The table below lists the calculated formation energy and shear modulus of 6 crystals that contain oxygen. All values were obtained with PBEsol in CP2K 2026.2.

```
crystal           structure  formation energy (eV/atom)  shear modulus (GPa)
BaTiO3     cubic perovskite                      -3.219               117.91
Ba2NbGaO6            P4/mmm                      -2.717                99.78
BaTaPO2              P4/mmm                      -2.041                83.82
Ba2TaSnO6            P4/mmm                      -2.638                80.07
HfNbIr2O8              C2/m                      -1.990                78.85
LuTaPb2O6                R3                      -2.349                39.49
```

The values of the formation energy span from -3.219 eV/atom, found for BaTiO3, to -1.990 eV/atom, found for HfNbIr2O8. The shear modulus and the formation energy largely run against each other, so a higher shear modulus mostly comes with a lower formation energy. An exception is BaTaPO2: its shear modulus is higher than that of Ba2TaSnO6 (83.82 GPa against 80.07 GPa), yet its formation energy is higher (-2.041 eV/atom against -2.638 eV/atom). Ba2TaSnO6 and HfNbIr2O8 have nearly the same shear modulus (80.07 GPa and 78.85 GPa), but their formation energy differs clearly, at -2.638 eV/atom and -1.990 eV/atom.